**Computed effective electron mass and effective hole mass for crystals of three elements**

All values of effective electron mass and effective hole mass in the table refer to 12 crystals of three elements and were computed with VASP at the mBJ level. Structural relaxation preceded these calculations and was done with PBE.

| crystal | structure | electron mass (mₑ) | hole mass (mₑ) |
|---|---|---|---|
| Sc3InN4 | Pm-3m | 0.46 | 0.611 |
| Al3PN2 | Imm2 | 0.35 | 0.422 |
| In4AsP3 | Cc | 0.09 | 0.237 |
| HfSnO4 | P-4m2 | 0.38 | 1.797 |
| Tl6TeO6 | R-3 | 0.57 | 1.064 |
| SnC2O6 | C222 | 0.70 | 3.106 |
| Si2Te3S | C2 | 0.72 | 0.968 |
| MgZnSe2 | P3m1 | 0.23 | 0.596 |
| Al3InP4 | R3m | 0.39 | 0.418 |
| Zn2TeSe | P3m1 | 0.20 | 0.379 |
| HgPbSe2 | P3m1 | 0.22 | 0.701 |
| SrSnF4 | P2_1 | 1.09 | 2.132 |

Of all entries, SrSnF4 shows the largest effective electron mass, 1.09 mₑ, and In4AsP3 the smallest, 0.09 mₑ. Across the table, the effective hole mass generally follows the effective electron mass: where the effective electron mass is larger, the effective hole mass is usually larger too. Not all pairs follow the trend. For Al3InP4, the effective electron mass is larger than for HgPbSe2 (0.39 mₑ against 0.22 mₑ), while the effective hole mass of Al3InP4 (0.418 mₑ) is smaller than that of HgPbSe2 (0.701 mₑ). Averaged over the 3 crystals that contain tin, the effective electron mass is 0.72 mₑ, compared with 0.36 mₑ for the others.